# Computed densities of states near the Fermi level for crystals of two elements

The densities of states near the Fermi level of 7 crystals of two elements were computed with rVV10 in VASP 6.6.1. The table collects the results. We took the structures from earlier relaxations with r2SCAN. The mean atomic mass follows directly from the formula and was not calculated.

```
crystal,structure,DOS within 0.2 eV of the Fermi level (states/eV per atom),mean atomic mass (u)
Fe7Co,Fm-3m,1.40,56.23
AlMo2,I4/mmm,0.82,72.96
Sn3Bi,I-42d,0.51,141.28
RhPb,P6/mmm,0.38,155.06
MoO2,P4_2/mnm,0.33,42.65
TlBi,zinc blende,0.26,206.68
Al3Cu4,I4/mmm,0.20,47.88
```

In this set, the density of states near the Fermi level does not follow the mean atomic mass in any clear way. The density of states near the Fermi level is highest for Fe7Co and lowest for Al3Cu4.